Below you'll find distance to the site's neighbours and change in volume per atom for 12 point defects in crystals that contain indium. These are calculated values (PBE, run in VASP).

```json
[
  {"crystal": "GaInN2", "crystal structure": "Pmn2_1", "defect": "6.25% S", "mean distance to neighbours (Å)": 2.420, "change in volume (%)": 4.44},
  {"crystal": "InSb", "crystal structure": "wurtzite", "defect": "25% Te", "mean distance to neighbours (Å)": 2.962, "change in volume (%)": 4.19},
  {"crystal": "Sc3AlInN5", "crystal structure": "I4mm", "defect": "10% C", "mean distance to neighbours (Å)": 2.311, "change in volume (%)": 1.22},
  {"crystal": "YSc2InN4", "crystal structure": "I-4m2", "defect": "Hf-doped, cell of 32 atoms", "mean distance to neighbours (Å)": 2.249, "change in volume (%)": 0.42},
  {"crystal": "Al2InN3", "crystal structure": "P3m1", "defect": "25% Sn", "mean distance to neighbours (Å)": 2.101, "change in volume (%)": 0.40},
  {"crystal": "AlGa2In2P5", "crystal structure": "R3m", "defect": "5% Si", "mean distance to neighbours (Å)": 2.505, "change in volume (%)": 0.27},
  {"crystal": "GaIn2As3", "crystal structure": "P3m1", "defect": "Si-doped, cell of 36 atoms", "mean distance to neighbours (Å)": 2.461, "change in volume (%)": 0.15},
  {"crystal": "In2O3", "crystal structure": "R-3c", "defect": "Mo-doped, cell of 30 atoms", "mean distance to neighbours (Å)": 2.102, "change in volume (%)": -0.22},
  {"crystal": "InFeO3", "crystal structure": "R32", "defect": "Co-doped, cell of 40 atoms", "mean distance to neighbours (Å)": 2.065, "change in volume (%)": -0.32},
  {"crystal": "Li4La2InTl", "crystal structure": "R-3m", "defect": "Zn-doped, cell of 32 atoms", "mean distance to neighbours (Å)": 3.062, "change in volume (%)": -0.55},
  {"crystal": "LiIn2Ru", "crystal structure": "Heusler", "defect": "Ge-doped, cell of 32 atoms", "mean distance to neighbours (Å)": 2.674, "change in volume (%)": -1.17},
  {"crystal": "InCu3O2", "crystal structure": "P2", "defect": "12.5% N", "mean distance to neighbours (Å)": 1.841, "change in volume (%)": -6.47}
]
```

As far as this table goes, the distance to the site's neighbours doesn't follow the change in volume per atom in any consistent way. The distance to the site's neighbours ranges from 1.841 Å for InCu3O2 with 12.5% N up to 3.062 Å for Zn-doped Li4La2InTl.